Calculated density, band gap and lattice parameter a of crystals of space group P4/nmm

We calculated the density, band gap and lattice parameter a for 9 crystals of space group P4/nmm with PBE+D3(BJ) in Quantum ESPRESSO. The results are given in the table.

```
crystal  density (g/cm³)  band gap (eV)  a (Å)
SrHCl                3.6          4.009  4.070
SrHBr                4.4          3.682  4.192
BaSnF4               5.2          3.540  4.404
SrIBr                4.4          3.137  5.420
SrHI                 4.8          3.082  4.298
CdSnO2               6.8          1.016  4.038
BaBiS2F              5.8          0.881  4.138
SrBiS2F              5.6          0.861  4.022
InSb                 7.1          0.000  4.836
```

Crystals with a higher density mostly had a smaller band gap, though the tendency was not strict. For CdSnO2 compared with SrBiS2F, the tendency was reversed. The density was 6.8 g/cm³ against 5.6 g/cm³, while the band gap was 1.016 eV against 0.861 eV, so CdSnO2 had the higher density and still the larger band gap.